Computed minimum direct gap and lattice parameter a of crystals of space group F-43m that contain oxygen

The table lists minimum direct gap and lattice parameter a for 20 crystals of space group F-43m that contain oxygen, calculated at the PBE level with VASP.

| crystal | minimum direct gap (eV) | a (Å) |
|---|---|---|
| Li5AsO | 0.36 | 7.58 |
| KClO4 | 5.14 | 7.63 |
| RbClO4 | 5.20 | 7.80 |
| BaLiLuTeO6 | 2.85 | 7.95 |
| TiSiO4 | 4.21 | 7.95 |
| SrScTaZnO6 | 0.87 | 7.98 |
| SrYTaZnO6 | 2.88 | 8.01 |
| SrLaNbZnO6 | 2.67 | 8.06 |
| BaLiLaTeO6 | 3.06 | 8.07 |
| NaLaZrHfO6 | 2.61 | 8.25 |
| LaTlCdMoO6 | 1.97 | 8.32 |
| BaSrTaInO6 | 4.03 | 8.33 |
| MgAl4CdO8 | 3.50 | 8.33 |
| NaLaHfPbO6 | 2.49 | 8.34 |
| TlIO4 | 2.63 | 8.40 |
| BaNaZrBiO6 | 1.16 | 8.41 |
| Mg4SiSnO8 | 3.04 | 8.43 |
| RbIO4 | 2.37 | 8.50 |
| CsLiWO4 | 4.46 | 8.56 |
| LiGaIr4O8 | 0.30 | 8.71 |

Across the table, the minimum direct gap gives little indication of the lattice parameter a. These calculations leave open whether all crystals can be made, and some are known only on paper.